The table below lists the mean nearest-neighbour distance, band gap, density and formation energy of 7 crystals that contain aluminium, all calculated with r2SCAN in the unnamed plane-wave code.

```
crystal              mean nearest-neighbour distance (Å)  band gap (eV)  density (g/cm³)  formation energy (eV/atom)
ScZnAlO4 (R3m)                                     1.926           3.83             4.43                      -3.012
LiAl3As2Se2 (P-4m2)                                2.448           2.26             3.57                      -0.935
Al2GaInO6 (P-6m2)                                  1.970           2.60             5.12                      -2.234
AlIn5Sb6 (P3m1)                                    2.792           0.27             5.39                      -0.237
Al4CoAs4Se (R3m)                                   2.434           0.60             3.99                      -0.552
Al3CoNiCu (Amm2)                                   2.399           0.00             5.90                      -0.299
YAl3 (P6_3/mmc)                                    2.828           0.00             3.59                      -0.482
```

Broadly, the crystals with a higher formation energy are the ones with a smaller band gap, though there are exceptions. A case that breaks the pattern is AlIn5Sb6. Its formation energy is higher than that of YAl3 (-0.237 eV/atom vs. -0.482 eV/atom), and still its band gap is larger, 0.27 eV against 0.00 eV for YAl3.